**Net spin moment per atom, degree of spin polarisation near the Fermi level, mean nearest-neighbour distance and formation energy of crystals that contain magnesium**

For 12 crystals that contain magnesium, I ran PBEsol calculations in VASP 6.6.1 and collected the net spin moment per atom, degree of spin polarisation near the Fermi level, mean nearest-neighbour distance and formation energy in the table below.

```
crystal	structure	net moment per atom (μB)	degree of spin polarisation (%)	mean nearest-neighbour distance (Å)	formation energy (eV/atom)
DyMg2	P6_3/mmc	1.58	70.02	3.2225	0.02
GdMgNi4	F-43m	1.13	4.08	2.5723	-0.38
KNdMgHg	F-43m	1.03	60.57	3.4130	0.04
NaNdMgHg	F-43m	1.03	58.18	3.2365	-0.13
LiNdMgHg	F-43m	0.97	55.63	3.1223	-0.23
Mg2Co3O5	I-4m2	0.70	27.99	1.9239	-1.46
MgMnGe2N4	Cm	0.62	57.96	1.8789	-0.08
Mg4MnO5	I4/mmm	0.47	11.44	2.1028	-2.49
Mg3CuO4	C2/m	0.12	99.68	2.0524	-2.20
MgCuGeSnO6	R3	0.10	99.95	1.9566	-1.70
CeLuMgGe2	Cmmm	0.10	61.80	2.7497	-0.69
Mg2ZnCuO4	P4mm	0.09	38.83	2.0917	-1.87
```

There is no clear trend between the degree of spin polarisation near the Fermi level and the net spin moment per atom here. MgCuGeSnO6 has the highest degree of spin polarisation near the Fermi level in the table at 99.95 %, and GdMgNi4 the lowest degree of spin polarisation near the Fermi level at 4.08 %. For the 3 crystals that contain copper, the mean degree of spin polarisation near the Fermi level comes to 79.49 %, compared with 45.30 % for all other entries.